Below you will find 8 crystals that contain gold with their density, minimum direct gap and formation energy, all of them computed with PBEsol in VASP.

| crystal | density (g/cm³) | minimum direct gap (eV) | formation energy (eV/atom) |
|---|---|---|---|
| AgAu3O2 (R-3m) | 11.7 | 1.07 | 0.0119 |
| AgAuS (Cmcm) | 9.4 | 0.39 | 0.0549 |
| AuSbO2 (P3m1) | 9.0 | 1.39 | -0.3910 |
| AuCl (I4_1/amd) | 7.8 | 1.44 | -0.1882 |
| RbAu3AsI (P3m1) | 7.7 | 0.64 | -0.2398 |
| LiLa3Au2O6 (C2/m) | 6.8 | 2.85 | -2.4323 |
| Al2Au2SeS3 (C2) | 6.2 | 1.86 | -0.5794 |
| Li3AuH4O4 (Cm) | 4.5 | 2.84 | -1.3027 |

On the whole, the density tends to be higher where the formation energy is higher. AgAuS and AgAu3O2 go against this. The formation energy of AgAuS is higher (0.0549 eV/atom against 0.0119 eV/atom), but its density is lower than that of AgAu3O2 (9.4 g/cm³ against 11.7 g/cm³). AgAu3O2 has the highest density in the table, 11.7 g/cm³, and Li3AuH4O4 the lowest, 4.5 g/cm³.